Calculations with rVV10 in VASP give the energy above the bulk and minimum direct gap of the 6 sheets that contain bromine listed here.

```
crystal            form  energy above the bulk (J/m²)  minimum direct gap (eV)
PbBr2          2 layers                         0.240                     2.54
InBiI2Br4      2 layers                         0.246                     2.09
GeSnI2Br2      3 layers                         0.267                     1.74
Ge2BrN     single layer                         0.339                     1.26
NbBr2O         2 layers                         0.306                     0.97
TiPBr          3 layers                         0.445                     0.50
```

Crystals with a larger minimum direct gap tend to have a lower energy above the bulk. The trend does not hold everywhere. Compared with NbBr2O, Ge2BrN has a larger minimum direct gap (1.26 eV against 0.97 eV), but its energy above the bulk is higher (0.339 J/m² against 0.306 J/m²). Among these crystals, the minimum direct gap is largest for PbBr2 and smallest for TiPBr, at 2.54 eV and 0.50 eV respectively.